Calculated mean nearest-neighbour distance and formation energy of crystals of three elements

We calculated the mean nearest-neighbour distance and formation energy of 11 crystals of three elements. The method was PET-MAD-S 1.6, and the program was UPET.

```
crystal,mean nearest-neighbour distance (Å),formation energy (eV/atom)
NaHF2 (R-3m),1.4225,-2.40
AlIn4N5 (R3m),2.0740,-0.34
In4AsN3 (Cm),2.2301,0.00
Hf4WC5 (Immm),2.2625,-0.89
Al2SbAs (R3m),2.5238,-0.40
MgCuSn (half-Heusler),2.6767,-0.19
LaAlSi (I4_1md),2.7289,-0.73
Ge7Te6Se (R3),2.7504,-0.05
KNaCl2 (Cmcm),2.8113,-2.01
Ag2PdSn (Heusler),2.8516,-0.01
ZnPb3Te4 (Cmmm),3.0988,-0.41
```

Of all crystals here, In4AsN3 has the highest formation energy. Its value is 0.00 eV/atom. The lowest formation energy belongs to NaHF2, with -2.40 eV/atom. Knowing the mean nearest-neighbour distance of a crystal here does not tell us much about its formation energy. KNaCl2 and Ag2PdSn have nearly the same mean nearest-neighbour distance: 2.8113 Å and 2.8516 Å. Their formation energy differs clearly, -2.01 eV/atom against -0.01 eV/atom.